We calculated the defect formation energy, outward shift of the neighbours and maximum shift of a host atom of 10 point defects in crystals that contain arsenic with PET-OMat-S, using UPET 0.3.1, and collected the results in the table below.

```
crystal	crystal structure	defect	defect formation energy (eV)	mean outward shift of neighbours (Å)	max. shift of a host atom (Å)
AlGaAsN	P3m1	As-on-Ga antisite (4-fold site), cell of 32 atoms	1.2	0.49	0.9
In3Sb2As	Imm2	Sb vacancy (site 2 of 2), −0.75% biaxial strain in the (100) plane, cell of 29 atoms	1.5	-0.20	0.7
AlIn2Sb2As	P3m1	In vacancy (next to 1 As and 3 Sb), +2% biaxial strain in the (0001) plane, cell of 23 atoms	2.3	-0.37	0.4
Ga3AsP2	Cm	Ga vacancy (site 4 of 6), cell of 35 atoms	3.5	-0.21	0.3
Al3AsP2	P3m1	Al-on-P antisite (site 2 of 2), cell of 24 atoms	3.8	0.18	0.2
Al3InSbAs2P	Amm2	In-on-Al antisite (next to 2 As, 2 P and 2 Sb), cell of 32 atoms	0.8	0.16	0.2
In2AsP	P-4m2	P vacancy, cell of 31 atoms	2.1	-0.13	0.1
PdAs2	Pa-3	Pd vacancy, cell of 23 atoms	2.3	-0.10	0.1
NiAsP	Pca2_1	Ni vacancy, cell of 23 atoms	3.3	0.00	0.1
BaCuRuAs2	I-4m2	Ru-on-Cu antisite, cell of 25 atoms	-1.0	-0.03	0.0
```

No clear relation between the defect formation energy and the outward shift of the neighbours was found in this table. The mean outward shift of the neighbours was 0.11 Å among the 4 crystals that contain aluminium and -0.11 Å among the others. The largest outward shift of the neighbours in the table was found for the As-on-Ga antisite in AlGaAsN, at 0.49 Å, and the smallest for the In vacancy in AlIn2Sb2As, at -0.37 Å.